The table lists the lattice parameters a of 11 crystals of space group P3m1 that contain sulfur, calculated with r2SCAN+D3(BJ)-ATM in the unnamed code. The mean atomic mass is fixed by the formula and is not an output of the calculations.

```json
[
  {"crystal": "Hg8Te2Se3S3", "a (Å)": 4.3491, "mean atomic mass (u)": 137},
  {"crystal": "In4TeSeS2", "a (Å)": 4.0294, "mean atomic mass (u)": 91},
  {"crystal": "In2SeS", "a (Å)": 3.9506, "mean atomic mass (u)": 85},
  {"crystal": "HfSn2Se3S3", "a (Å)": 3.7277, "mean atomic mass (u)": 83},
  {"crystal": "WSnSeS3", "a (Å)": 3.4059, "mean atomic mass (u)": 80},
  {"crystal": "SnSeS", "a (Å)": 3.7454, "mean atomic mass (u)": 77},
  {"crystal": "TiSn2Se3S3", "a (Å)": 3.6677, "mean atomic mass (u)": 69},
  {"crystal": "GeSeS", "a (Å)": 3.5063, "mean atomic mass (u)": 61},
  {"crystal": "Ti3ReSe3S5", "a (Å)": 3.3613, "mean atomic mass (u)": 61},
  {"crystal": "TiNb2SnS8", "a (Å)": 3.4632, "mean atomic mass (u)": 51},
  {"crystal": "SiSeS", "a (Å)": 3.3816, "mean atomic mass (u)": 46}
]
```

The extremes of lattice parameter a are Hg8Te2Se3S3 with 4.3491 Å and Ti3ReSe3S5 with 3.3613 Å. On the whole, the mean atomic mass is higher where the lattice parameter a is larger. Compare TiSn2Se3S3 with WSnSeS3: the lattice parameter a is 3.6677 Å and 3.4059 Å respectively, so TiSn2Se3S3 has the larger lattice parameter a, yet its mean atomic mass is lower (69 u against 80 u).